**Computed lattice parameter c and transverse speed of sound of crystals of space group P6_3mc that contain sulfur**

The values in the table were obtained from PBEsol calculations in VASP and cover the lattice parameter c and transverse speed of sound of 7 crystals of space group P6_3mc that contain sulfur.

| crystal | c (Å) | transverse speed of sound (km/s) |
|---|---|---|
| LiCSN | 10.808 | 1.9 |
| ZnBeS2 | 11.905 | 3.6 |
| BeHgS2 | 12.853 | 2.2 |
| ZnHgS2 | 13.152 | 1.9 |
| MgHgS2 | 13.239 | 1.8 |
| CdHgS2 | 13.513 | 1.6 |
| Hg2SeS | 13.927 | 1.4 |

Crystals with a higher transverse speed of sound mostly had a smaller lattice parameter c. Against this tendency, BeHgS2 had a higher transverse speed of sound than LiCSN (2.2 km/s against 1.9 km/s) but a lattice parameter c that was larger (12.853 Å against 10.808 Å). The highest transverse speed of sound in the table was found for ZnBeS2 (3.6 km/s), the lowest transverse speed of sound for Hg2SeS (1.4 km/s).